Crystals that contain silver: elastic constant C12, density and shear modulus

Below are EAM results for 16 crystals that contain silver. The calculations were run in LAMMPS 22 Jul 2025 and give the elastic constant C12, density and shear modulus of each crystal.

| crystal | structure | C12 (GPa) | density (g/cm³) | shear modulus (GPa) |
|---|---|---|---|---|
| Al6Ag | R-3 | 72 | 3.840 | 26 |
| Ag5Au4 | I4/mmm | 78 | 14.523 | 33 |
| CoCu2Ag3 | P4mm | 80 | 9.658 | 33 |
| Ag5Pd3 | I4/mmm | 81 | 11.144 | 39 |
| Al3Ag | Cu3Au type | 82 | 4.695 | 27 |
| Al9CuAg2 | P4/mmm | 86 | 4.427 | 31 |
| NiAg | R-3m | 101 | 9.504 | 37 |
| NiCu2Ag | P-3m1 | 101 | 9.125 | 30 |
| Ni3CuAg2 | P3m1 | 102 | 9.260 | 33 |
| AlCoAg2 | R-3m | 105 | 8.104 | 45 |
| Co3Ni2Ag | P-3m1 | 109 | 9.046 | 47 |
| Cu2AgPt | I4/mmm | 111 | 13.204 | 45 |
| CoCu2Ag | P-6m2 | 112 | 9.161 | 31 |
| CoAg | WC type | 130 | 9.699 | 46 |
| AgPd3 | I4/mmm | 156 | 11.695 | 43 |
| TaAg4W3 | Im-3m | 225 | 14.393 | 79 |

The elastic constant C12 of TaAg4W3 is the highest in this set, at 225 GPa. At the other end, Al6Ag has an elastic constant C12 of 72 GPa. In this table, elastic constant C12 and shear modulus mostly rise together. A few crystals may depart from this. CoCu2Ag and Ag5Pd3 run against this trend. CoCu2Ag has the higher elastic constant C12 (112 GPa against 81 GPa). Yet its shear modulus is lower, at 31 GPa against 39 GPa.